## Crystals that contain phosphorus: volume per atom and longitudinal speed of sound

For each of 16 crystals that contain phosphorus, the table shows the volume per atom and longitudinal speed of sound. These figures were computed with r2SCAN, using the unnamed code.

```
crystal	volume per atom (Å³)	longitudinal speed of sound (km/s)
B4PN3 (P-43m)	7.33	14.13
Ga2SbP (Pmc2_1)	24.22	5.00
ZnSiP2 (I-42d)	18.92	7.13
ZrCoP2 (P4/nmm)	14.27	6.85
CdSnAsP (Cc)	26.89	4.34
W2P3N (Cm)	14.55	6.03
In3BAs2P2 (R3m)	23.50	4.71
Al4SbAsP2 (Pm)	23.19	6.38
AlTlAsP (Pmm2)	24.97	4.46
MoP2 (Cmc2_1)	14.76	7.82
ScP (rock salt)	18.80	7.65
La5As4P (Immm)	29.44	4.74
Ta2AsP (P-6m2)	16.55	5.56
Ga6SbAs2P3 (C2)	22.36	5.39
WP2 (P-6m2)	16.53	5.80
Al6SbAs4P (Cm)	23.46	6.00
```

There is a broad trend in the table. A larger volume per atom tends to go with a lower longitudinal speed of sound, though not in every case. Compare Al4SbAsP2 with Ta2AsP. With 23.19 Å³ against 16.55 Å³, Al4SbAsP2 has the larger volume per atom. Its longitudinal speed of sound, however, is higher, at 6.38 km/s against 5.56 km/s. ScP and W2P3N form a further exception. For ScP the volume per atom is 18.80 Å³ and for W2P3N it is 14.55 Å³, so ScP has the larger volume per atom. Even so, the longitudinal speed of sound of ScP, 7.65 km/s, is higher than that of W2P3N, 6.03 km/s. The longitudinal speed of sound is highest for B4PN3, at 14.13 km/s, and lowest for CdSnAsP, at 4.34 km/s.